The table lists surface energy and mean nearest-neighbour distance for 14 films with (11-20) faces. All values were calculated at the CHGNet 0.3.0 level with the chgnet package.

```
crystal	crystal structure	film	surface energy (J/m²)	mean nearest-neighbour distance (Å)
MgCdTe2(11-20)	R3m	6.9 Å	0.1	2.744
CuScO2(11-20)	P6_3/mmc	8.0 Å	0.7	1.885
MoP(11-20)	WC type	8.0 Å	1.2	2.435
AlCo(11-20)	R-3m	4.1 Å	1.7	2.409
ZrTiN2(11-20)	R-3m	7.7 Å	1.3	2.087
NaSbO3(11-20)	R-3	8.0 Å	0.8	2.042
LiTaO3(11-20)	R3c	10.3 Å	0.9	1.913
MgZnO2(11-20)	P3m1	6.6 Å	1.0	1.939
CuCl(11-20)	wurtzite	5.7 Å	-0.1	2.221
CoAg(11-20)	WC type	8.1 Å	0.5	2.489
RbLaO2(11-20)	R-3m	5.6 Å	0.6	2.488
NiPt(11-20)	R-3m	9.4 Å	1.5	2.559
NaAlO2(11-20)	R-3m	7.2 Å	1.0	1.977
Zn2BeTeSe2(11-20)	P3m1	9.9 Å	0.3	2.342
```

The highest surface energy in the table is that of AlCo(11-20) (1.7 J/m²), the lowest that of CuCl(11-20) (-0.1 J/m²). In this table, surface energy does not follow mean nearest-neighbour distance in any clear way.